### Table of formation energy and mean nearest-neighbour distance for crystals that contain zirconium

For 10 crystals that contain zirconium, formation energy and mean nearest-neighbour distance were calculated with r2SCAN in VASP and are tabulated below. The mean atomic mass is not a calculated result but follows from the formula.

| crystal | formation energy (eV/atom) | mean atomic mass (u) | mean nearest-neighbour distance (Å) |
|---|---|---|---|
| ZrTa (P-3m1) | 0.2804 | 136.09 | 3.003 |
| ZrTaMo2Si4 (Pmm2) | -0.1979 | 72.05 | 2.541 |
| Zr5Hf3N8 (P-6m2) | -1.9565 | 68.98 | 2.274 |
| BaZr2PbO6 (Amm2) | -3.2069 | 62.30 | 2.171 |
| ZrTi2Ta2N5 (R3m) | -1.5683 | 61.89 | 2.171 |
| ZrNbSi2 (Pmc2_1) | -0.7753 | 60.08 | 2.543 |
| ZrHfO4 (Pc) | -3.8464 | 55.62 | 2.061 |
| Zr2TiMoSi8 (Amm2) | -0.4603 | 45.91 | 2.525 |
| ZrTi2VSi4 (Pmm2) | -0.4591 | 43.78 | 2.558 |
| KZr2AlO6 (Amm2) | -3.0899 | 34.45 | 1.962 |

A higher formation energy mostly goes with a larger mean nearest-neighbour distance. This does not hold for ZrTaMo2Si4 and ZrNbSi2. Although ZrTaMo2Si4 has the higher formation energy (-0.1979 eV/atom against -0.7753 eV/atom), its mean nearest-neighbour distance of 2.541 Å is smaller than the 2.543 Å of ZrNbSi2.

ZrTa shows the highest formation energy here (0.2804 eV/atom), while ZrHfO4 shows the lowest (-3.8464 eV/atom). Averaged over the 3 crystals that contain oxygen, the formation energy is -3.3811 eV/atom. For the rest it is -0.7339 eV/atom. Some of these crystals exist only on paper, and calculations of this kind do not show which can be made.